Listed are 8 point defects in crystals that contain silicon with their maximum gap near the Fermi level and maximum atomic spin moment, all computed at the HSE03 level in the unnamed code. The structures used here are those relaxed with PBEsol.

<table>
<tr><th>crystal</th><th>crystal structure</th><th>defect</th><th>max. gap near the Fermi level (eV)</th><th>max. spin moment of an atom (μB)</th></tr>
<tr><td>TiSiO4</td><td>P2_1</td><td>4.17% N</td><td>2.501</td><td>0.543</td></tr>
<tr><td>Si3Ge3N8</td><td>Cc</td><td>Ge vacancy (site 1 of 3), cell of 27 atoms</td><td>2.000</td><td>0.458</td></tr>
<tr><td>SiGeSn2O8</td><td>Cmm2</td><td>Nb-doped, cell of 48 atoms</td><td>2.107</td><td>0.454</td></tr>
<tr><td>YScSiO5</td><td>C2</td><td>middle pair of F dopants, cell of 32 atoms</td><td>4.966</td><td>0.365</td></tr>
<tr><td>SiGe3O8</td><td>C2</td><td>B-doped, cell of 48 atoms</td><td>3.997</td><td>0.274</td></tr>
<tr><td>HfSiC2</td><td>Cm</td><td>B-doped, cell of 32 atoms</td><td>0.232</td><td>0.230</td></tr>
<tr><td>Si2SnO6</td><td>C2</td><td>In-doped, cell of 36 atoms</td><td>4.437</td><td>0.141</td></tr>
<tr><td>TiSiC2</td><td>R3m</td><td>In-doped, cell of 28 atoms</td><td>1.744</td><td>0.091</td></tr>
</table>

YScSiO5 (middle pair of F dopants) has the largest maximum gap near the Fermi level in the table (4.966 eV), B-doped HfSiC2 the smallest maximum gap near the Fermi level (0.232 eV). The maximum atomic spin moment shows no clear dependence on the maximum gap near the Fermi level in these data.